### Volume per atom and band gap for a set of crystals that contain bromine

We calculate the volume per atom and band gap of 15 crystals that contain bromine with PBEsol, using GPAW 26.7.0, and collect the values in the table below.

| crystal | volume per atom (Å³) | band gap (eV) |
|---|---|---|
| Cs2Ge2I3Br3 (Cm) | 37.509 | 0.46 |
| PbBr2 (P4_2/mnm) | 37.365 | 2.34 |
| Cs2YAgBr6 (P4/mmm) | 35.396 | 0.17 |
| Rb12IBr10Cl (C2/m) | 34.095 | 3.76 |
| CsAg2Br3 (Cmcm) | 32.983 | 2.07 |
| Cs2LiAsBr6 (P4/mmm) | 31.464 | 0.00 |
| Cs2LiGaBr6 (P4/mmm) | 30.661 | 0.00 |
| InBr (CsCl type) | 28.951 | 0.59 |
| CsRbGa2BrCl5 (Imm2) | 28.129 | 1.11 |
| SnPbPBr (P2/m) | 27.357 | 0.00 |
| K6BrCl5 (Cmmm) | 26.544 | 4.42 |
| NaCuBr2 (R-3m) | 21.784 | 1.19 |
| LiBr (rock salt) | 19.981 | 4.96 |
| LuCuBrN (P3m1) | 17.846 | 1.60 |
| In3BrO4 (P4/mmm) | 15.717 | 0.00 |

- In this table, the volume per atom does not follow the band gap in any clear way.
- The volume per atom ranges from 15.717 Å³ for In3BrO4 to 37.509 Å³ for Cs2Ge2I3Br3.
- The 6 crystals that contain caesium have a mean volume per atom of 32.690 Å³, the others a mean of 25.516 Å³.

Calculations of this kind do not show whether all of these crystals can be made, and some of them exist only on paper.